This entry covers 9 crystals of space group R-3m. Their formation energy, elastic constant C12 and Poisson's ratio were calculated with PET-MAD-S 1.6, using UPET.

\begin{tabular}{lrrr}
\hline
crystal & formation energy (eV/atom) & C12 (GPa) & Poisson's ratio \\
\hline
Ta2Nb3P5 & -0.603 & 110.42 & 0.34 \\
Si2CN & 0.304 & 105.52 & 0.23 \\
Ca3MgC4N8 & -0.990 & 33.33 & 0.34 \\
Zr5SiN8 & -1.541 & 147.61 & 0.32 \\
Ti5SiN8 & -1.467 & 163.76 & 0.31 \\
CaGa2Sb2 & -0.564 & 25.00 & 0.27 \\
Hf5SiN8 & -1.631 & 153.50 & 0.31 \\
InAlN2 & -0.568 & 154.30 & 0.25 \\
PtPb3S8 & -0.219 & 20.49 & 0.26 \\
\hline
\end{tabular}

Crystals with a higher formation energy mostly have a lower Poisson's ratio. The tendency has exceptions. Compare Ta2Nb3P5 with Hf5SiN8. The formation energy of Ta2Nb3P5 is higher, at -0.603 eV/atom versus -1.631 eV/atom. Its Poisson's ratio, at 0.34 versus 0.31, is higher all the same. In the series Ti5SiN8 0.31, Zr5SiN8 0.32, Hf5SiN8 0.31, one element moves down its group of the periodic table. The Poisson's ratio does not change in one direction throughout.